Crystals that contain cadmium: minimum direct gaps

The minimum direct gaps given here for 12 crystals that contain cadmium are computed values. They come from PBE+D3(BJ) calculations carried out with GPAW. The column for mean atomic mass needs no calculation. The formula of each crystal determines it.

| crystal | minimum direct gap (eV) | mean atomic mass (u) |
|---|---|---|
| TiCdCl2O2 (Pmm2) | 2.16 | 44 |
| Mg2CdSn3O6 (P4mm) | 0.82 | 51 |
| ZnCd2SnO4 (Pmm2) | 1.56 | 59 |
| CdSnO2 (Imma) | 0.99 | 66 |
| CaCdBr4 (P2/m) | 3.03 | 79 |
| Cd2SeS (P3m1) | 0.76 | 84 |
| ZnCd2Br6 (P-3m1) | 2.81 | 86 |
| ZnCdAsI (P3m1) | 0.22 | 95 |
| MgCdTe2 (P-4m2) | 1.56 | 98 |
| CdHgBr4 (C2/m) | 2.12 | 105 |
| CdHg3Br8 (P-42m) | 1.55 | 113 |
| CdI2 (P-3m1) | 2.31 | 122 |

Mean atomic mass and minimum direct gap show no clear relation in this table. Averaged over the 4 crystals that contain bromine, the minimum direct gap is 2.38 eV. Averaged over the rest, it is 1.30 eV. Of all crystals listed, CaCdBr4 has the largest minimum direct gap (3.03 eV). ZnCdAsI has the smallest minimum direct gap (0.22 eV).